For 12 point defects in crystals that contain oxygen, the gap between filled and empty levels and maximum atomic spin moment were calculated with WC, using SIESTA. The results are given in the table below. Before these calculations, the structures were relaxed with r2SCAN.

| crystal | crystal structure | defect | gap between filled and empty levels (eV) | max. spin moment of an atom (μB) |
|---|---|---|---|---|
| Ta2O5 | Cmmm | Fe-doped, cell of 28 atoms | 0.111 | 2.0 |
| LuNbO4 | P2/c | Nb vacancy, cell of 23 atoms | 0.051 | 1.1 |
| K2NbSbO6 | Pmm2 | Sb vacancy, cell of 39 atoms | 0.000 | 0.7 |
| Ba3SrTa2O9 | P6_3/m | N-doped, cell of 30 atoms | 0.485 | 0.7 |
| MgZn2CdO4 | Pm | 6.25% N | 0.358 | 0.6 |
| YAlO3 | R32 | Zr-doped, cell of 40 atoms | 0.516 | 0.5 |
| ZnGa2O4 | spinel | Zn vacancy, cell of 27 atoms | 0.000 | 0.5 |
| Na2BiSbO4 | C2 | N-doped, cell of 32 atoms | 0.288 | 0.3 |
| Mg7ZnO8 | Cmmm | Mg vacancy (site 3 of 4), cell of 63 atoms | 0.000 | 0.2 |
| In2Si2O7 | C2/m | Hg-doped, cell of 33 atoms | 0.052 | 0.2 |
| Zr3GeO8 | I-42m | Lu-doped, cell of 24 atoms | 0.000 | 0.1 |
| Li6BrClO2 | P4/mmm | Br vacancy, cell of 39 atoms | 0.344 | 0.1 |

The maximum atomic spin moment does not follow the gap between filled and empty levels in any clear way across this set.